The table lists lattice parameter a, density of states near the Fermi level and degree of spin polarisation near the Fermi level for 7 crystals of space group P-4m2 that contain copper, calculated with PBEsol in VASP. The mean atomic mass is not a calculated result but follows from the formula.

| crystal | a (Å) | DOS within 0.2 eV of the Fermi level (states/eV per atom) | mean atomic mass (u) | degree of spin polarisation (%) |
|---|---|---|---|---|
| CrFeCo3Cu3 | 3.5048 | 1.1 | 59 | 0.93 |
| NaVCuN2 | 3.4584 | 0.4 | 33 | 22.52 |
| KMnCuN2 | 3.5343 | 0.5 | 37 | 45.95 |
| NbFeCo3Cu3 | 3.5785 | 0.6 | 65 | 64.09 |
| MnCoCu3Pd3 | 3.7242 | 1.1 | 78 | 70.00 |
| Co4Ni3Cu | 3.4903 | 1.1 | 59 | 70.96 |
| Mn2CoCuSb2 | 4.1204 | 0.3 | 79 | 88.38 |

The mean atomic mass and the degree of spin polarisation near the Fermi level largely follow each other: a higher mean atomic mass usually comes with a higher degree of spin polarisation near the Fermi level. An exception: the mean atomic mass of CrFeCo3Cu3 is higher than that of KMnCuN2 (59 u against 37 u), whereas its degree of spin polarisation near the Fermi level is lower (0.93 % against 45.95 %). Of the crystals listed, Mn2CoCuSb2 has the highest degree of spin polarisation near the Fermi level (88.38 %) and CrFeCo3Cu3 the lowest degree of spin polarisation near the Fermi level (0.93 %).